In this experiment 13 crystals that contain indium were calculated with optB88-vdW in SIESTA 5.4.2, and their density and Fermi velocity are set out below.

| crystal | density (g/cm³) | mean Fermi velocity (×10⁵ m/s) |
|---|---|---|
| In2PN (P-6m2) | 4.47 | 2.229 |
| InN (rock salt) | 8.04 | 2.705 |
| LaIn (CsCl type) | 6.79 | 3.352 |
| In2CO (P3m1) | 6.15 | 4.063 |
| MgInNi2 (Heusler) | 7.26 | 6.020 |
| AlInAsN (Pmm2) | 5.00 | 6.614 |
| NaIn (Fd-3m) | 4.42 | 7.427 |
| InSb (P4/mmm) | 6.71 | 8.882 |
| In2Pd (I4/mmm) | 8.92 | 11.092 |
| InAg (R-3m) | 8.50 | 11.671 |
| InAg3 (Cu3Au type) | 9.51 | 11.910 |
| InAg3 (I4/mmm) | 9.58 | 11.987 |
| InAg (CsCl type) | 8.43 | 12.009 |

The Fermi velocity ranges from 2.229 ×10⁵ m/s for In2PN to 12.009 ×10⁵ m/s for InAg (CsCl type). On the whole, the Fermi velocity is higher where the density is higher. The tendency fails for InN relative to NaIn: the density is higher for InN (8.04 g/cm³, as against 4.42 g/cm³), whereas the Fermi velocity is lower (2.705 ×10⁵ m/s, as against 7.427 ×10⁵ m/s).